**Results for films with (101) faces: density of states near the Fermi level and work function**

The table below lists density of states near the Fermi level and work function for 8 films with (101) faces, all calculated with r2SCAN in VASP 6.6.1. The crystal structures had been relaxed beforehand, using PBE.

<table>
<tr><th>crystal</th><th>crystal structure</th><th>film</th><th>DOS within 0.2 eV of the Fermi level (states/eV per atom)</th><th>work function (eV)</th></tr>
<tr><td>Ta2Co(101)</td><td>I4/mcm</td><td>3.9 Å</td><td>1.212</td><td>4.169</td></tr>
<tr><td>Ta2Ni(101)</td><td>I4/mcm</td><td>3.8 Å</td><td>1.188</td><td>4.252</td></tr>
<tr><td>La2InNi2(101)</td><td>P4/mbm</td><td>3.5 Å</td><td>0.832</td><td>2.501</td></tr>
<tr><td>BaRu2As2(101)</td><td>I4/mmm</td><td>7.9 Å</td><td>0.817</td><td>4.162</td></tr>
<tr><td>LaRu2P2(101)</td><td>I4/mmm</td><td>11.4 Å</td><td>0.636</td><td>4.614</td></tr>
<tr><td>NiRuSi4(101)</td><td>P4/mmm</td><td>6.4 Å</td><td>0.418</td><td>5.130</td></tr>
<tr><td>TlCu2Te2(101)</td><td>I4/mmm</td><td>7.8 Å</td><td>0.389</td><td>5.221</td></tr>
<tr><td>KNi2S2(101)</td><td>I4/mmm</td><td>3.7 Å</td><td>0.309</td><td>4.332</td></tr>
</table>

The work function runs from 2.501 eV for La2InNi2(101) up to 5.221 eV for TlCu2Te2(101). The work function and the density of states near the Fermi level tend to move in opposite directions: where the work function is larger, the density of states near the Fermi level is mostly lower. Look at Ta2Co(101) and La2InNi2(101) to see that the rule is not strict: Ta2Co(101) has a larger work function (4.169 eV against 2.501 eV), but a higher density of states near the Fermi level (1.212 states/eV per atom against 0.832 states/eV per atom). A further counterexample: Ta2Ni(101) has a larger work function than BaRu2As2(101), 4.252 eV compared with 4.162 eV, and still its density of states near the Fermi level (1.188 states/eV per atom) is higher than that of BaRu2As2(101) (0.817 states/eV per atom). Ta2Co(101) and BaRu2As2(101) have nearly the same work function (4.169 eV and 4.162 eV), but clearly different densities of states near the Fermi level: 1.212 states/eV per atom against 0.817 states/eV per atom.